Using Quantum ESPRESSO 7.5 with PBE+D3, we calculated the bulk modulus and volume per atom of 6 crystals of two elements. The table summarizes the values.

```
crystal             bulk modulus (GPa)  volume per atom (Å³)
BaIn2 (P4/nmm)                   28.82                34.097
AgCl (rock salt)                 50.26                21.102
Au3As (Cu3Au type)              132.77                17.630
AlN (wurtzite)                  200.42                10.525
AlN (NiAs type)                 247.91                 8.520
AlN (rock salt)                 262.28                 8.329
```

Without exception, the crystal that comes first by volume per atom comes last by bulk modulus, and so on down the list. The volume per atom ranges from 8.329 Å³ for AlN (rock salt) to 34.097 Å³ for BaIn2.